# Calculated elastic constant C44, Poisson's ratio and elastic constant C33 of crystals that contain tellurium

We ran Stillinger-Weber calculations in LAMMPS for 8 crystals that contain tellurium and report their elastic constant C44, Poisson's ratio and elastic constant C33 in the following table.

| crystal | structure | C44 (GPa) | Poisson's ratio | C33 (GPa) |
|---|---|---|---|---|
| Hg4Te3Se | I-42m | 18.6 | 0.35 | 59.5 |
| Hg5Te2Se3 | R3m | 15.0 | 0.34 | 74.4 |
| Zn5CdTe3Se3 | P3m1 | 24.1 | 0.32 | 103.2 |
| ZnCdTe2 | P3m1 | 16.6 | 0.32 | 73.9 |
| Cd4HgTe5 | P3m1 | 16.9 | 0.31 | 72.1 |
| Cd5Te4Se | R3m | 19.7 | 0.29 | 78.5 |
| Cd6TeSe3S2 | P3m1 | 28.8 | 0.26 | 102.2 |
| Cd6TeS5 | P3m1 | 33.2 | 0.25 | 112.2 |

As a rule, the elastic constant C44 tends to be lower where the Poisson's ratio is higher. Against the tendency, the elastic constant C44 of Hg4Te3Se is higher than that of ZnCdTe2 (18.6 GPa against 16.6 GPa), even though Hg4Te3Se has the higher Poisson's ratio (0.35 against 0.32).